Below are the formation energy and density of 10 crystals that contain scandium. We calculated them with MACE-MPA-0, using MACE 0.3.16. The mean atomic mass is not a calculated result. It follows directly from the formula.

| crystal | structure | formation energy (eV/atom) | mean atomic mass (u) | density (g/cm³) |
|---|---|---|---|---|
| LaYSc2O6 | P4/mmm | -3.35 | 41 | 5.188 |
| Sc3InO6 | R-3 | -3.17 | 35 | 4.661 |
| YScAl2N4 | Cmmm | -1.22 | 30 | 4.535 |
| ScGaN2 | Pna2_1 | -1.07 | 36 | 4.542 |
| Sc2AlP3 | P-6m2 | -0.98 | 35 | 3.198 |
| Sc2GaInN4 | P4/mmm | -0.86 | 41 | 5.939 |
| Sc2Al3Pd3 | P-4m2 | -0.72 | 61 | 6.127 |
| ScGaIn2N4 | I-4m2 | -0.31 | 50 | 6.973 |
| ScZn2Ru | Heusler | -0.26 | 69 | 7.482 |
| ScAl2Sb3 | P-6m2 | -0.24 | 77 | 5.319 |

On the whole, a crystal with a higher mean atomic mass also has a higher density. This is a tendency, not a law. ScAl2Sb3 and ScGaIn2N4 break the pattern. With 77 u against 50 u, ScAl2Sb3 has the higher mean atomic mass. Its density of 5.319 g/cm³ is lower than the 6.973 g/cm³ of ScGaIn2N4. Why is ScAl2Sb3 less dense than ScGaIn2N4, despite heavier atoms? Each atom takes up 24.154 Å³, against 11.918 Å³. The extra room outweighs the extra mass. Density is mass per atom divided by volume per atom. The density ranges from 3.198 g/cm³ for Sc2AlP3 to 7.482 g/cm³ for ScZn2Ru.